For 11 crystals that contain tellurium, the density, volume per atom and density of states near the Fermi level were calculated with PBEsol using Quantum ESPRESSO 7.5, and the results are collected below.

| crystal | density (g/cm³) | volume per atom (Å³) | DOS within 0.2 eV of the Fermi level (states/eV per atom) |
|---|---|---|---|
| Sc6FeTe2 (P-62m) | 5.1 | 20.8 | 1.07 |
| Li3VTe4 (Pm-3m) | 4.7 | 25.6 | 0.93 |
| LaTe (NiAs type) | 6.7 | 33.3 | 0.74 |
| BiTe (R-3m) | 8.7 | 31.9 | 0.64 |
| Zr6NiTe2 (P-62m) | 7.7 | 20.6 | 0.60 |
| Bi3Sb2Te5 (R-3m) | 8.1 | 31.1 | 0.56 |
| ScTe (P6_3/mmc) | 5.9 | 24.3 | 0.51 |
| HgCdTe2 (P4/mmm) | 8.7 | 27.1 | 0.47 |
| Mg4As2Te (P4/mmm) | 3.6 | 24.7 | 0.46 |
| Zn3Te2Se (P-3m1) | 6.9 | 21.1 | 0.40 |
| K2TeBrF6 (Fm-3m) | 2.8 | 23.4 | 0.38 |

Knowing the density of states near the Fermi level of a crystal in this table tells you little about its volume per atom. The highest density of states near the Fermi level belongs to Sc6FeTe2, and the lowest to K2TeBrF6.